Set out below are the maximum gap near the Fermi level and maximum atomic spin moment of 8 point defects in crystals that contain nitrogen. Every value was calculated with VASP 6.6.1, using r2SCAN.

| crystal | crystal structure | defect | max. gap near the Fermi level (eV) | max. spin moment of an atom (μB) |
|---|---|---|---|---|
| AlN | wurtzite | close pair of Na dopants, cell of 48 atoms | 2.92 | 0.59 |
| ZnGeN2 | Pna2_1 | Cu-doped, cell of 32 atoms | 1.43 | 0.55 |
| Al2InN3 | P3m1 | Cd-doped, cell of 36 atoms | 0.92 | 0.40 |
| SiGeN2O | P2_1 | 25% As | 1.90 | 0.40 |
| ScInN2 | Pmn2_1 | C-doped, cell of 32 atoms | 1.00 | 0.37 |
| Ge3N4 | P31c | middle pair of B dopants, cell of 28 atoms | 2.59 | 0.26 |
| Al4PN3 | Pm | Si-doped, cell of 32 atoms | 0.55 | 0.20 |
| Mg3BN3 | P4/mmm | B interstitial, cell of 57 atoms | 0.62 | 0.07 |

Of the crystals in the table, AlN (close pair of Na dopants) has the largest maximum gap near the Fermi level, at 2.92 eV, and Si-doped Al4PN3 the smallest, at 0.55 eV. Taken as a whole, the table shows the maximum gap near the Fermi level increasing with the maximum atomic spin moment, albeit not in every case. Compare Cd-doped Al2InN3 with Ge3N4 (middle pair of B dopants): the maximum atomic spin moment is larger for Cd-doped Al2InN3 (0.40 μB, against 0.26 μB), whereas the maximum gap near the Fermi level is smaller (0.92 eV, against 2.59 eV). The 3 crystals that contain germanium have a mean maximum gap near the Fermi level of 1.97 eV, the remainder one of 1.20 eV.